This table contains 9 crystals of space group R-3 that contain oxygen and their refractive index, shear modulus, longitudinal speed of sound and birefringence, each calculated with PBEsol in VASP 6.6.1.

<table>
<tr><th>crystal</th><th>long-wavelength refractive index</th><th>shear modulus (GPa)</th><th>longitudinal speed of sound (km/s)</th><th>birefringence, extraordinary less ordinary index</th></tr>
<tr><td>KTaO3</td><td>1.9</td><td>35</td><td>4.64</td><td>-0.28</td></tr>
<tr><td>ZnCdC2O6</td><td>1.9</td><td>44</td><td>6.07</td><td>-0.26</td></tr>
<tr><td>LiAlC2O6</td><td>1.7</td><td>55</td><td>7.29</td><td>-0.22</td></tr>
<tr><td>CdGeO3</td><td>2.2</td><td>55</td><td>5.95</td><td>0.02</td></tr>
<tr><td>CaAl2SnO6</td><td>1.8</td><td>68</td><td>7.15</td><td>-0.12</td></tr>
<tr><td>Y2ScAlO6</td><td>2.1</td><td>80</td><td>7.16</td><td>-0.13</td></tr>
<tr><td>Mg3SeO6</td><td>1.9</td><td>83</td><td>7.92</td><td>-0.03</td></tr>
<tr><td>AlInB2O6</td><td>1.9</td><td>100</td><td>8.28</td><td>-0.10</td></tr>
<tr><td>ScAlO3</td><td>2.1</td><td>102</td><td>8.57</td><td>-0.15</td></tr>
</table>

ScAlO3 shows the highest longitudinal speed of sound, 8.57 km/s, while KTaO3 shows the lowest longitudinal speed of sound, 4.64 km/s. Where the longitudinal speed of sound is higher, the shear modulus is usually higher as well.

The tendency does not hold for LiAlC2O6 and CaAl2SnO6. The longitudinal speed of sound of LiAlC2O6 is higher, 7.29 km/s against 7.15 km/s, but its shear modulus, 55 GPa, is lower than that of CaAl2SnO6, 68 GPa. Crystals that contain aluminium, 5 in number, average a longitudinal speed of sound of 7.69 km/s. The rest average 6.14 km/s.